# Computed volume per atom and density of crystals that contain gold

I calculated the volume per atom and density of 11 crystals that contain gold with PBEsol in VASP, and the results are in the table below. The mean atomic mass is given by the formula alone, so it is not a calculated result.

```
crystal              volume per atom (Å³)  mean atomic mass (u)  density (g/cm³)
AuPt3 (C2/c)                        15.47                   196             21.0
CoAu2Sn (P4mm)                      16.46                   143             14.4
Nb3Au4 (I4/mmm)                     17.15                   152             14.8
Al2Cu2Au3Sn2 (P3m1)                 18.15                   112             10.3
SrAuSi3 (I4mm)                      19.01                    74              6.4
In2Ag2Au (I4mm)                     19.38                   128             11.0
Cu5Au3Sb8 (P-3m1)                   20.43                   118              9.6
SrAu2Ge2 (I4/mmm)                   20.97                   125              9.9
Zr2AuSe4 (spinel)                   24.12                    99              6.8
AuPdSn8 (C222)                      24.21                   125              8.6
CuAuIBr (Pmm2)                      27.06                   117              7.2
```

The density and the volume per atom mostly move in opposite directions here: when the density is higher, the volume per atom tends to be smaller. This does not hold for SrAu2Ge2 and SrAuSi3. Although SrAu2Ge2 has a higher density, 9.9 g/cm³ against 6.4 g/cm³, its volume per atom of 20.97 Å³ is larger than the 19.01 Å³ of SrAuSi3.

The heavier atoms of SrAu2Ge2 account for its higher density. They average 125 u, against 74 u for SrAuSi3, which more than makes up for the larger volume per atom of SrAu2Ge2. Of all the crystals here, CuAuIBr has the largest volume per atom (27.06 Å³), while AuPt3 has the smallest (15.47 Å³).